### Table of films with (101) faces that contain copper with surface energy and mean nearest-neighbour distance

We calculate surface energy and mean nearest-neighbour distance for 7 films with (101) faces that contain copper with PET-OMAD-S, running UPET, and list the results below.

| crystal | crystal structure | film | surface energy (J/m²) | mean nearest-neighbour distance (Å) |
|---|---|---|---|---|
| CuO(101) | P4_2/mmc | 7.6 Å | 0.711 | 1.848 |
| Sr2Cu6P5(101) | I4/mmm | 4.1 Å | 0.876 | 2.348 |
| Al4CuRu(101) | P4/mmm | 10.0 Å | 1.226 | 2.459 |
| TlCu2Se2(101) | I4/mmm | 3.7 Å | 0.370 | 2.465 |
| Al2Cu(101) | I4/mcm | 9.5 Å | 1.231 | 2.486 |
| CuIr2(101) | I4/mcm | 7.1 Å | 1.461 | 2.490 |
| TiCu(101) | P4/nmm | 13.8 Å | 2.321 | 2.543 |

The table shows the surface energy mostly following the mean nearest-neighbour distance: larger mean nearest-neighbour distance, higher surface energy. Not every pair follows the pattern. For TlCu2Se2(101) and Sr2Cu6P5(101), the mean nearest-neighbour distances are 2.465 Å and 2.348 Å, so TlCu2Se2(101) has the larger mean nearest-neighbour distance, yet the surface energies are 0.370 J/m² and 0.876 J/m², and the surface energy of TlCu2Se2(101) is the lower one. The mean nearest-neighbour distance spans from 1.848 Å for CuO(101) to 2.543 Å for TiCu(101).